The 7 point defects in crystals that contain gallium in the table below are compared by their maximum shift of a host atom, outward shift of the neighbours and defect formation energy. Every entry is a calculated value, obtained with SevenNet-0 as implemented in SevenNet.

```
crystal     crystal structure                                                                                                defect  max. shift of a host atom (Å)  mean outward shift of neighbours (Å)  defect formation energy (eV)
GaIn2Sb3                 P3m1                                                                   In-on-Ga antisite, cell of 24 atoms                            0.1                                   0.1                         0.006
GaInP2                 Pmn2_1  Ga-on-P antisite (next to 3 Ga and 1 In), −2.25% biaxial strain in the (001) plane, cell of 32 atoms                            0.1                                   0.1                         1.305
AlGaCu2S4               P-3m1                                                                          Ga vacancy, cell of 31 atoms                            0.5                                   0.0                         2.649
GaF3                     R-3c                                                                          Ga vacancy, cell of 31 atoms                            0.4                                   0.0                         3.361
Ga3InN4                  P3m1                                                             N vacancy (site 2 of 4), cell of 31 atoms                            0.2                                  -0.1                         3.795
Y3Sc2GaN6                P3m1                                                     Ga-on-Sc antisite (site 1 of 2), cell of 36 atoms                            0.1                                   0.0                         3.958
Al3GaIn2N6               P3m1                                                            In vacancy (site 2 of 2), cell of 35 atoms                            0.1                                   0.0                         5.282
```

Of all the entries, the In vacancy in Al3GaIn2N6 shows the highest defect formation energy and the In-on-Ga antisite in GaIn2Sb3 the lowest: 5.282 eV against 0.006 eV. Where the defect formation energy is higher, the outward shift of the neighbours is generally smaller. The tendency does not hold everywhere. For the In vacancy in Al3GaIn2N6, the defect formation energy is 5.282 eV, above the 3.795 eV of the N vacancy in Ga3InN4, but the outward shift of the neighbours of the In vacancy in Al3GaIn2N6, 0.0 Å, is larger than that of the N vacancy in Ga3InN4, -0.1 Å. Separating out the 3 crystals that contain nitrogen gives an average defect formation energy of 4.345 eV for this group and 1.830 eV for all others.

The defect energies apply to neutral defects, with atoms exchanged with the pure elements.